# Table of densities for crystals of space group P1 that contain phosphorus

The densities of 20 crystals of space group P1 that contain phosphorus are listed below. They were computed with VASP, using PBE. The mean atomic mass in the table was not calculated. It is taken from the formula.

| crystal | density (g/cm³) | mean atomic mass (u) |
|---|---|---|
| B3P2 | 2.8 | 18.88 |
| Al3BP2 | 2.5 | 25.62 |
| P4C | 2.0 | 27.18 |
| Si5P13 | 2.6 | 30.17 |
| Al2GaP3 | 2.9 | 36.10 |
| Be2SbP3 | 3.6 | 38.78 |
| Al2Ga3P5 | 3.3 | 41.80 |
| Al5Ga4In2BP12 | 3.4 | 42.75 |
| AlGa2P3 | 3.4 | 43.23 |
| GaP2 | 4.4 | 43.89 |
| Mg3Ga2GeSn2P8 | 3.4 | 48.14 |
| Ga6In3BP10 | 4.2 | 54.17 |
| Ga4AsP3 | 4.3 | 55.84 |
| Ga3AsP2 | 4.4 | 57.67 |
| P2Te | 3.2 | 63.18 |
| ZnInP | 5.1 | 70.39 |
| CdP | 6.0 | 71.69 |
| AlInTl2B4Sb4P4 | 5.4 | 75.30 |
| Ba2ZnP2 | 4.6 | 80.40 |
| In3P2 | 5.2 | 81.28 |

At the top of the range in density stands CdP, with 6.0 g/cm³. At the bottom stands P4C, with 2.0 g/cm³. Crystals with a higher mean atomic mass mostly have a higher density as well. There are exceptions. The tendency fails for P2Te and Be2SbP3. Of the two, P2Te has the higher mean atomic mass, with 63.18 u against 38.78 u. But the density of P2Te is lower: 3.2 g/cm³ against 3.6 g/cm³. The lower density of P2Te comes from the room its atoms take up. The volume per atom is 32.41 Å³, against 17.94 Å³ for Be2SbP3. The heavier atoms of P2Te do not offset this.